We calculated the minimum direct gaps of 12 crystals of space group P3m1 that contain oxygen with HSEsol, using VASP. The results are listed below. Before the calculations, each structure was relaxed using PBEsol. The column for mean atomic mass comes from the formula, not from the calculations.

| crystal | minimum direct gap (eV) | mean atomic mass (u) |
|---|---|---|
| MgZn2Cd3O6 | 0.8 | 49.02 |
| MgZnCd2O4 | 1.4 | 47.31 |
| Zn3CdO4 | 1.6 | 46.57 |
| ScBi3O6 | 2.5 | 76.79 |
| MgZnO2 | 3.4 | 30.42 |
| YAlO3 | 4.7 | 32.78 |
| La3ScO6 | 5.1 | 55.77 |
| LaScO3 | 5.4 | 46.37 |
| LuScO3 | 5.6 | 53.58 |
| YScO3 | 5.8 | 36.37 |
| Y3ScO6 | 5.9 | 40.77 |
| LaYO3 | 5.9 | 55.16 |

Sorting the rows by mean atomic mass leaves the minimum direct gap without any recognisable pattern. For the 3 entries that contain cadmium, the mean minimum direct gap comes to 1.3 eV. The other entries average 4.9 eV.